Using Quantum ESPRESSO and PBEsol, the c-axis thermal expansion coefficient at 300 K, Young's modulus and density were calculated for 6 crystals of two elements. The results are tabulated below.

| crystal | structure | c-axis thermal expansion coefficient at 300 K (×10⁻⁶/K) | Young's modulus (GPa) | density (g/cm³) |
|---|---|---|---|---|
| SiGe | P-3m1 | 4 | 131 | 3.9 |
| PdS | P4_2/mmc | 6 | 57 | 6.2 |
| AlRh | NiAs type | 3 | 199 | 7.8 |
| WSi2 | I4/mmm | 7 | 468 | 10.0 |
| PtRu2 | CdI2 type | 5 | 439 | 15.8 |
| IrRu | WC type | 7 | 473 | 17.8 |

The densities and Young's moduli broadly follow each other: where the density is higher, the Young's modulus is mostly higher too. One departure concerns PdS and SiGe. The density is 6.2 g/cm³ for PdS and 3.9 g/cm³ for SiGe, while the Young's modulus is 57 GPa and 131 GPa respectively, so the Young's modulus of PdS is lower despite the higher density. The highest Young's modulus in the table belongs to IrRu (473 GPa), and the lowest to PdS (57 GPa).